## Crystals of space group P4/mmm compared by Poisson's ratio, mean nearest-neighbour distance and shear modulus

Computed with MACE-MPA-0 (MACE): Poisson's ratio, mean nearest-neighbour distance and shear modulus for 14 crystals of space group P4/mmm.

| crystal | Poisson's ratio | mean nearest-neighbour distance (Å) | shear modulus (GPa) |
|---|---|---|---|
| ZrCrN2 | 0.2995 | 2.18 | 100.8 |
| Ti2Al5Ru | 0.3229 | 2.70 | 53.6 |
| ZrRu2W | 0.3455 | 2.74 | 66.9 |
| KYTi2O6 | 0.2726 | 2.10 | 97.8 |
| SrAsNO2 | 0.2045 | 2.11 | 103.9 |
| CoRuSi2 | 0.3497 | 2.45 | 88.2 |
| Ba2TaAlO6 | 0.2325 | 2.16 | 96.4 |
| SrCo2AsP | 0.3216 | 2.44 | 36.0 |
| HfTaNb2C4 | 0.2412 | 2.26 | 205.1 |
| Li5ZrAs2N | 0.2382 | 2.27 | 40.8 |
| NiWSi2 | 0.3888 | 2.55 | 60.5 |
| Ba2HfRuO6 | 0.2846 | 2.22 | 82.5 |
| BaSrPb2O6 | 0.2872 | 2.33 | 52.4 |
| Ti2RuMo | 0.3497 | 2.70 | 56.7 |

The largest mean nearest-neighbour distance belongs to ZrRu2W (2.74 Å) and the smallest to KYTi2O6 (2.10 Å). Where the mean nearest-neighbour distance is larger, the Poisson's ratio is mostly higher as well. ZrRu2W breaks the pattern relative to NiWSi2, with a larger mean nearest-neighbour distance (2.74 Å vs 2.55 Å) but a lower Poisson's ratio (0.3455 vs 0.3888).